## Gallium vacancies in crystals that contain sulfur and their calculated maximum shift of a host atom and outward shift of the neighbours

For 7 gallium vacancies in crystals that contain sulfur we calculated the maximum shift of a host atom and outward shift of the neighbours with r2SCAN, using the unnamed code, and the results are collected in the table below.

| crystal | crystal structure | defect | max. shift of a host atom (Å) | mean outward shift of neighbours (Å) |
|---|---|---|---|---|
| Ga3In2P3S3 | Pmm2 | Ga vacancy (next to 3 P and 1 S), cell of 32 atoms | 1.4 | −0.403 |
| GaInS2 | – | Ga vacancy, sheet, cell of 35 atoms | 1.3 | −0.532 |
| Ga2SeS2 | I4_1md | Ga vacancy, cell of 39 atoms | 1.1 | −0.410 |
| Ga2In2Te5S | Cm | Ga vacancy (site 2 of 2), cell of 29 atoms | 1.0 | −0.006 |
| Ga2Ag2Te3S | C2 | Ga vacancy, cell of 31 atoms | 0.3 | −0.146 |
| GaInS3 | R3c | Ga vacancy, cell of 39 atoms | 0.2 | 0.116 |
| ZnGa2S4 | I-4 | Ga vacancy (site 2 of 2), cell of 34 atoms | 0.1 | −0.027 |

At one end of the range sits the Ga vacancy in Ga3In2P3S3, whose maximum shift of a host atom is 1.4 Å, and at the other end sits the Ga vacancy in ZnGa2S4, with 0.1 Å. The outward shift of the neighbours and the maximum shift of a host atom broadly move in opposite directions: a larger outward shift of the neighbours usually comes with a smaller maximum shift of a host atom. A counterexample is the Ga vacancy in Ga3In2P3S3, whose outward shift of the neighbours (−0.403 Å) is larger than that of the Ga vacancy in GaInS2 (−0.532 Å) but whose maximum shift of a host atom (1.4 Å) is larger than the value for the Ga vacancy in GaInS2 (1.3 Å). The 4 crystals that contain indium have a mean maximum shift of a host atom of 1.0 Å, compared with 0.5 Å for the others.